Calculated mean nearest-neighbour distance and formation energy of crystals that contain lithium

For 11 crystals that contain lithium we calculated the mean nearest-neighbour distance and formation energy with rSCAN in VASP 6.6.1, and the results are in the table below.

```
crystal	mean nearest-neighbour distance (Å)	formation energy (eV/atom)
Li2MnAlO4 (Pmn2_1)	1.8152	-2.494
LiTaNbAgO6 (R3)	1.9854	-2.472
LiTa2AgO6 (R3)	1.9979	-2.604
LiRePb2O6 (Fm-3m)	2.0871	-1.642
LiGaS2 (I-42d)	2.3160	-1.203
LiGaSeS (I2_12_12_1)	2.3597	-1.126
Li3As (P6_3/mmc)	2.5432	-0.827
LiAl2Ir (Heusler)	2.5970	-0.811
Li2Ga (P-62m)	2.6897	-0.244
LiAlAg2 (Heusler)	2.7222	-0.226
NaLi2LaBi2 (P-3m1)	2.9980	-0.850
```

There is a rough trend that the formation energy is higher where the mean nearest-neighbour distance is larger. NaLi2LaBi2 and LiAl2Ir go the other way. Although the mean nearest-neighbour distance of NaLi2LaBi2 (2.9980 Å) is larger than that of LiAl2Ir (2.5970 Å), the formation energy of NaLi2LaBi2 (-0.850 eV/atom) is lower than that of LiAl2Ir (-0.811 eV/atom). In terms of mean nearest-neighbour distance, Li2MnAlO4 sits at the low end with 1.8152 Å and NaLi2LaBi2 at the high end with 2.9980 Å.

Whether all of these crystals can be made is not something these calculations show, and a few of them exist only on paper.